**Calculated distance to the site's neighbours and change in volume per atom of point defects in crystals that contain silver**

For 6 point defects in crystals that contain silver, the distance to the site's neighbours and change in volume per atom were calculated with r2SCAN+SOC. The calculations were run in the unnamed plane-wave code, and the results are collected in the table.

```
crystal    crystal structure                      defect  mean distance to neighbours (Å)  change in volume (%)
BeAg2SiS4                I-4   B-doped, cell of 40 atoms                           1.9451                  −2.2
AlAgO2                  R-3m  Sn-doped, cell of 28 atoms                           2.0546                   5.5
CuAg2PSe4                I-4  Si-doped, cell of 40 atoms                           2.2903                   0.0
VAg3Te4                P-43m                    12.5% Bi                           2.7896                   0.0
AgPtBi2                P-3m1  Mg-doped, cell of 36 atoms                           2.8473                  −0.9
Ag                       fcc                    12.5% Pd                           2.8802                  −2.0
```

Of all crystals in the table, B-doped BeAg2SiS4 has the smallest distance to the site's neighbours (1.9451 Å) and Ag with 12.5% Pd the largest (2.8802 Å). The change in volume per atom cannot be told from the distance to the site's neighbours here, since no clear relation between the two is found.